Table 1 gives calculated values of volume per atom, maximum zone-centre phonon frequency without LO shift, density and minimum optical phonon frequency for 6 crystals that contain tin. The calculations used RPBE and were run in VASP.

<table>
<tr><th>crystal</th><th>structure</th><th>volume per atom (Å³)</th><th>max. phonon at Γ, no LO shift (cm⁻¹)</th><th>density (g/cm³)</th><th>min. optical phonon at Γ (cm⁻¹)</th></tr>
<tr><td>SiGeSn2</td><td>P3m1</td><td>29.848</td><td>319.5</td><td>4.7</td><td>43</td></tr>
<tr><td>RuSn2</td><td>rutile</td><td>24.895</td><td>236.1</td><td>7.5</td><td>43</td></tr>
<tr><td>Ge2SnO6</td><td>C222</td><td>19.130</td><td>948.1</td><td>3.5</td><td>-113</td></tr>
<tr><td>SnC2O6</td><td>C222</td><td>12.595</td><td>1101.6</td><td>3.5</td><td>-256</td></tr>
<tr><td>Sn2TeS</td><td>P4/mmm</td><td>30.287</td><td>91.0</td><td>5.4</td><td>-126</td></tr>
<tr><td>SnO2</td><td>rutile</td><td>12.858</td><td>701.0</td><td>6.5</td><td>114</td></tr>
</table>

Crystals with a higher maximum zone-centre phonon frequency without LO shift tend to have a lower density. A counterexample is found in RuSn2 and Sn2TeS. With 236.1 cm⁻¹ against 91.0 cm⁻¹, RuSn2 has the higher maximum zone-centre phonon frequency without LO shift. With 7.5 g/cm³ against 5.4 g/cm³, its density is still higher than that of Sn2TeS. The mean density is 4.5 g/cm³ over the 3 crystals that contain oxygen. Over all other crystals it is 5.9 g/cm³. Compared with measurement, RPBE usually yields slightly larger volumes. This makes the densities slightly too low. Negative entries in the phonon table stand for imaginary frequencies. An imaginary frequency means that the structure is unstable in the form given.